Mean nearest-neighbour distance and minimum direct gap for a set of crystals of space group R3

The following 9 crystals of space group R3 are listed with their mean nearest-neighbour distance and minimum direct gap, as calculated with r2SCAN+D3(BJ) in the program VASP 6.6.1. Mean atomic masses are given for reference. They follow from the chemical formulas and are not results of the calculations.

```
crystal  mean nearest-neighbour distance (Å)  mean atomic mass (u)  minimum direct gap (eV)
ScAlCl6                                 2.35                  35.6                      4.3
BSbN2                                   1.60                  40.1                      3.0
YSbI6                                   3.03                 121.5                      2.9
SbAsI6                                  2.86                 119.8                      2.2
CdGeBr6                                 2.53                  83.1                      1.8
Hf3SeS5                                 2.55                  86.1                      1.8
SnPbI6                                  2.93                 135.9                      1.0
SnBiPS6                                 2.35                  61.2                      1.0
ScBN2                                   1.61                  20.9                      1.0
```

Among these crystals, the mean nearest-neighbour distance is largest for YSbI6 and smallest for BSbN2, at 3.03 Å and 1.60 Å respectively. Crystals with a higher mean atomic mass tend to have a larger mean nearest-neighbour distance as well. The trend does not hold everywhere. Compared with ScAlCl6, BSbN2 has a higher mean atomic mass (40.1 u against 35.6 u), but its mean nearest-neighbour distance is smaller (1.60 Å against 2.35 Å).